This table summarises the mean nearest-neighbour distance and ionisation energy of 12 films that contain bismuth. Each value comes from an LDA calculation run in CP2K 2026.2.

| crystal | crystal structure | film | mean nearest-neighbour distance (Å) | ionisation energy (eV) |
|---|---|---|---|---|
| Na3Bi(10-10) | P6_3/mmc | 4.7 Å | 2.8533 | 2.88 |
| CaZnBiF(100) | P4/nmm | 8.4 Å | 2.4271 | 2.92 |
| InBi(110) | zinc blende | 11.8 Å | 2.8641 | 4.34 |
| ZnBi(001) | Pbca | 8.3 Å | 2.5846 | 4.34 |
| Zn2Ge2BiAs3(110) | – | 8 Å, Bi at the surface | 2.4159 | 4.49 |
| NaBiS2(11-20) | R-3m | 6.0 Å | 2.7413 | 4.63 |
| AlBBiAs(11-20) | R3m | 7.9 Å | 2.1947 | 4.88 |
| BiSbTe2S(010) | Pm | 6.3 Å | 2.7143 | 4.98 |
| CdBiS2Cl(001) | Pnma | 18.8 Å | 2.5598 | 5.18 |
| Bi2SO2(100) | I4/mmm | 3.8 Å | 2.2521 | 5.25 |
| Bi2SeO2(101) | I4/mmm | 3.7 Å | 2.2773 | 5.37 |
| BiPO4(001) | Cmcm | 10.8 Å | 1.6663 | 7.51 |

At 2.8641 Å, the mean nearest-neighbour distance of InBi(110) is the largest in the set. At the other end, BiPO4(001) has a mean nearest-neighbour distance of 1.6663 Å. There is a broad tendency for a larger mean nearest-neighbour distance to go with a lower ionisation energy. NaBiS2(11-20) and CaZnBiF(100) go against this tendency. NaBiS2(11-20) has the larger mean nearest-neighbour distance (2.7413 Å against 2.4271 Å), yet its ionisation energy is higher (4.63 eV against 2.92 eV).